For 6 crystals of space group P3m1, the band gaps given here were calculated with PBE, using FLEUR. The calculations start from structures that had been relaxed beforehand with rev-vdW-DF2. The mean atomic mass is taken from the formula of each crystal, not from the calculations.

| crystal | band gap (eV) | mean atomic mass (u) |
|---|---|---|
| Nb2W2Te3Se5 | 0.000 | 111 |
| Ge2SbAsTe5 | 0.154 | 109 |
| TiTaTe2Se2 | 0.000 | 107 |
| AgBiS2 | 1.374 | 95 |
| Ge2SbAsSe5 | 0.195 | 82 |
| Ge2SbAsS5 | 0.499 | 56 |

Taken as a whole, the table shows a tendency for the mean atomic mass to be lower in crystals whose band gap is larger. For Ge2SbAsTe5 (band gap 0.154 eV, mean atomic mass 109 u) and TiTaTe2Se2 (band gap 0.000 eV, mean atomic mass 107 u), the tendency fails: the larger band gap belongs to Ge2SbAsTe5, yet its mean atomic mass is higher. The 3 crystals that contain tellurium have a mean band gap of 0.051 eV, and the others one of 0.689 eV. Calculated with PBE, a band gap usually comes out below the measured value. Some of the crystals here exist only on paper, and calculations of this kind cannot show whether all of them can be made.